For 14 crystals that contain magnesium the table gives shear modulus, volume per atom and density. The numbers were calculated with CHGNet 0.3.0, run in the chgnet package. Calculations of this kind cannot show whether each of these crystals can be made, and some of them exist only on paper.

| crystal | structure | shear modulus (GPa) | volume per atom (Å³) | density (g/cm³) |
|---|---|---|---|---|
| MgO | rock salt | 78.3 | 9.642 | 3.5 |
| MgCrO3 | cubic perovskite | 17.8 | 10.663 | 3.9 |
| MgFe2O4 | spinel | 42.6 | 11.150 | 4.3 |
| MgZnTe2O8 | P2 | 46.3 | 11.521 | 5.7 |
| MgCuO2 | P3m1 | 18.2 | 11.866 | 4.2 |
| Mg2CrSO8 | Amm2 | 31.4 | 11.977 | 3.0 |
| MgCdO2 | P4/mmm | 48.5 | 11.987 | 5.8 |
| MgTaO3 | cubic perovskite | 48.1 | 12.877 | 6.5 |
| MgZn4CdO6 | P3m1 | 29.8 | 13.110 | 5.2 |
| MgCd2O3 | P3m1 | 13.7 | 15.520 | 5.3 |
| MgCd2HgO4 | R3m | 16.1 | 16.279 | 6.6 |
| Mg2Ni | antifluorite | 16.3 | 19.192 | 3.1 |
| Mg2Cu | antifluorite | 11.7 | 20.229 | 3.1 |
| MgSc | CsCl type | 7.2 | 22.920 | 2.5 |

MgO has the highest shear modulus in the table, 78.3 GPa, while MgSc has the lowest, 7.2 GPa. As the volume per atom goes up, the shear modulus mostly goes down. MgTaO3 breaks this: its volume per atom is larger than that of MgCrO3, 12.877 Å³ against 10.663 Å³, yet its shear modulus is higher, 48.1 GPa against 17.8 GPa. Compare MgCuO2 and MgCdO2: the volume per atom is almost equal (11.866 Å³ against 11.987 Å³), the shear modulus is not (18.2 GPa against 48.5 GPa). For the 11 crystals that contain oxygen, the mean shear modulus comes to 35.5 GPa. The others average 11.7 GPa.